Calculated Fermi velocity, net spin moment per atom and density of states near the Fermi level for crystals of space group P-6m2

For 8 crystals of space group P-6m2, the Fermi velocity, net spin moment per atom and density of states near the Fermi level were calculated at the PBE level in VASP. The results are tabulated below.

```
crystal  mean Fermi velocity (×10⁵ m/s)  net moment per atom (μB)  DOS within 0.2 eV of the Fermi level (states/eV per atom)
CoRu3                               4.6                       0.3                                                       0.93
RuBC                                3.9                       0.3                                                       0.74
AlCo3                               2.9                       1.0                                                       0.79
VWSb2                               2.7                       0.1                                                       0.76
Fe3Pd                               2.3                       2.1                                                       1.21
Fe2CoPd                             2.3                       1.8                                                       1.26
Fe2CoNi                             2.3                       1.8                                                       1.20
CoBC                                1.9                       0.6                                                       1.02
```

Of all entries, Fe2CoPd had the highest density of states near the Fermi level (1.26 states/eV per atom) and RuBC the lowest (0.74 states/eV per atom). Crystals with a higher density of states near the Fermi level generally had a larger net spin moment per atom as well.

The trend did not hold for CoRu3 compared with AlCo3. Although CoRu3 had the higher density of states near the Fermi level (0.93 states/eV per atom versus 0.79 states/eV per atom), its net spin moment per atom (0.3 μB) was smaller than that of AlCo3 (1.0 μB). A mean density of states near the Fermi level of 1.22 states/eV per atom was found for the 3 crystals that contain iron, compared with 0.85 states/eV per atom for the remainder.